**Table of density, volume per atom and density of states near the Fermi level for crystals of four elements**

The table lists 15 crystals of four elements. For each, it gives the density, volume per atom and density of states near the Fermi level. All values were calculated with PW91 in SIESTA.

| crystal | structure | density (g/cm³) | volume per atom (Å³) | DOS within 0.2 eV of the Fermi level (states/eV per atom) |
|---|---|---|---|---|
| CrFeNiCu | P4mm | 8.316 | 11.485 | 1.1 |
| Ti3Ir3Si2Ge | P-6 | 10.409 | 15.050 | 0.8 |
| BaAl2PbO6 | P4/mmm | 6.984 | 11.757 | 0.7 |
| InAg2SbO5 | P4mm | 6.380 | 15.393 | 0.6 |
| KScNb2O6 | P4/mmm | 4.734 | 12.833 | 0.5 |
| Ti4VCN4 | R3m | 5.403 | 9.541 | 0.5 |
| Sr2TiIrS6 | I4/m | 4.798 | 21.033 | 0.4 |
| Ti4MoCN4 | R3m | 5.998 | 9.841 | 0.4 |
| BaZrPCl | R3m | 4.753 | 25.761 | 0.4 |
| TaCoSi2Ge2 | R3m | 7.610 | 16.049 | 0.4 |
| NiPd3Si3Ge | Pm | 7.433 | 14.935 | 0.3 |
| NiPd2PtSi4 | Pm | 8.217 | 14.624 | 0.3 |
| Cu2Ag3AuSn2 | Pm | 10.241 | 17.939 | 0.3 |
| Hf2TiC2N | P-3m1 | 10.564 | 11.602 | 0.2 |
| Ba2NbBiO6 | P4/mmm | 6.804 | 16.414 | 0.1 |

The density of states near the Fermi level and the density show no clear relation in this table. Hf2TiC2N has the highest density in the table, at 10.564 g/cm³. KScNb2O6 has the lowest, at 4.734 g/cm³.

Measured volumes are usually a bit smaller than those from PW91. Measured densities are correspondingly a bit higher.